Computed band gaps for crystals that contain oxygen

Below are 6 crystals that contain oxygen. Their band gaps were calculated with r2SCAN+D4. The program was VASP 6.6.1. These calculations start from structures relaxed with PBEsol. The mean atomic mass is not a result of the calculations. It follows from the formula.

| crystal | structure | band gap (eV) | mean atomic mass (u) |
|---|---|---|---|
| CdO | wurtzite | 0.1 | 64.20 |
| Cd3Se3O10 | P2_1 | 3.8 | 45.88 |
| CsClO4 | P4_2/nmc | 6.4 | 38.73 |
| SiO2 | rutile | 6.4 | 20.03 |
| SiO2 | P3_121 | 6.5 | 20.03 |
| BNO4 | I-4 | 7.2 | 14.80 |

Crystals with a higher mean atomic mass mostly have a smaller band gap.